The table lists the minimum direct gap and effective electron mass of 7 crystals that contain iodine, calculated with PBE+D3(BJ) in CP2K 2026.2. Structural relaxation was done separately, with PBEsol, prior to these calculations. No calculation is needed for the mean atomic mass, which follows from the formula.

```
crystal           minimum direct gap (eV)  electron mass (mₑ)  mean atomic mass (u)
Na2HIO (Pnma)                        3.46               0.394                    38
Ag2HIO (Pnma)                        1.49               0.293                    72
LiInPI (R3m)                         1.01               0.384                    70
Mg2AsI (R3m)                         0.70               0.139                    63
Cu2HIO (Pnma)                        0.54               0.220                    54
Cs2Ge2I3Br3 (Cm)                     0.51               0.113                   103
Rb2Ge2I3Br3 (Cm)                     0.49               0.106                    94
```

Sorting by effective electron mass shows a tendency: a larger effective electron mass is usually paired with a larger minimum direct gap. The tendency does not hold for LiInPI and Ag2HIO. Although LiInPI has the larger effective electron mass, 0.384 mₑ against 0.293 mₑ, its minimum direct gap of 1.01 eV is smaller than the 1.49 eV of Ag2HIO. Averaged over the 3 crystals that contain oxygen, the minimum direct gap is 1.83 eV. Over the remaining crystals it is 0.68 eV. The minimum direct gap is largest for Na2HIO, at 3.46 eV, and smallest for Rb2Ge2I3Br3, at 0.49 eV.